The table lists 11 crystals of space group P-31m with their minimum direct gap and effective electron mass, calculated with PBEsol in VASP 6.6.1.

| crystal | minimum direct gap (eV) | electron mass (mₑ) |
|---|---|---|
| Tl2MoO6 | 1.2 | 0.39 |
| LiScPb2O6 | 1.6 | 0.31 |
| CdSb2O6 | 1.8 | 0.23 |
| CdPbSb4O12 | 2.3 | 0.32 |
| Nb2PbO6 | 2.4 | 0.99 |
| MgPbSb4O12 | 2.5 | 0.36 |
| SrPbSb4O12 | 2.9 | 0.39 |
| SrCaSb4O12 | 3.0 | 0.40 |
| BaCaSb4O12 | 3.0 | 0.41 |
| SrSb2O6 | 3.2 | 0.40 |
| Li3AlGa2O6 | 4.7 | 0.45 |

The minimum direct gap of Li3AlGa2O6, 4.7 eV, is the largest minimum direct gap in the table. At the other end stands Tl2MoO6 with 1.2 eV. As a rule, the minimum direct gap rises with the effective electron mass in this table. An exception is Nb2PbO6: its effective electron mass is larger than that of SrCaSb4O12 (0.99 mₑ against 0.40 mₑ), yet its minimum direct gap is smaller (2.4 eV against 3.0 eV). A further exception is found for Tl2MoO6 and CdPbSb4O12: Tl2MoO6 has the larger effective electron mass (0.39 mₑ against 0.32 mₑ), yet its minimum direct gap is smaller than that of CdPbSb4O12 (1.2 eV against 2.3 eV).